Using Quantum ESPRESSO 7.5 with PBEsol, I obtained change in volume per atom, substitution energy and distance to the site's neighbours for 14 selenium-doped crystals. These are listed in the table.

```
crystal,crystal structure,defect,change in volume (%),substitution energy (eV),mean distance to neighbours (Å)
HgTe,zinc blende,"Se-doped, cell of 32 atoms",-1.099,-0.085,2.69
AlIn2Sb2As,P3m1,"Se-doped, cell of 24 atoms",-0.735,-0.493,2.69
TlCl,Cmcm,"Se-doped, cell of 24 atoms",-0.595,2.435,3.05
NbP,Imm2,"Se-doped, +0.75% biaxial strain in the (100) plane, cell of 36 atoms",0.191,0.445,2.57
InAs,rock salt,"Se-doped, cell of 32 atoms",0.268,-1.082,2.86
Sr3Sc2Cu2S2O5,I4/mmm,"Se-doped, cell of 28 atoms",1.355,0.212,2.53
CuS,P6_3/mmc,"Se-doped, cell of 36 atoms",1.360,0.589,2.32
InPd5P,P4/mmm,"Se-doped, cell of 28 atoms",1.469,1.574,2.48
ZrHfN2,P4/mmm,"Se-doped, cell of 32 atoms",4.301,4.800,2.51
ScInN2,P4/mmm,"Se-doped, cell of 32 atoms",4.876,2.424,2.53
AlAgO2,P6_3/mmc,"Se-doped, cell of 32 atoms",5.524,5.182,2.36
GaInN2,R3m,"Se-doped, cell of 28 atoms",5.631,1.881,2.47
Si3Ge3N8,R3,"Se-doped, cell of 28 atoms",6.510,4.575,2.29
Ba2HF3,R3m,"Se-doped, cell of 24 atoms",6.768,6.362,2.94
```

Sorting by substitution energy shows a tendency: the crystals with a higher substitution energy mostly have a larger change in volume per atom. Se-doped TlCl and Se-doped CuS are an exception. Se-doped TlCl has the higher substitution energy (2.435 eV against 0.589 eV). Yet its change in volume per atom is smaller, at -0.595 % against 1.360 %. I also find the tendency broken by Se-doped ZrHfN2 and Se-doped GaInN2. The substitution energy of Se-doped ZrHfN2 is higher, 4.800 eV compared with 1.881 eV, but its change in volume per atom of 4.301 % is smaller than the 5.631 % of Se-doped GaInN2. The mean change in volume per atom is 5.330 % for the 4 crystals that contain nitrogen and 1.451 % for those that do not.

All defects are taken as neutral. Their energies refer to atoms exchanged with the pure elements.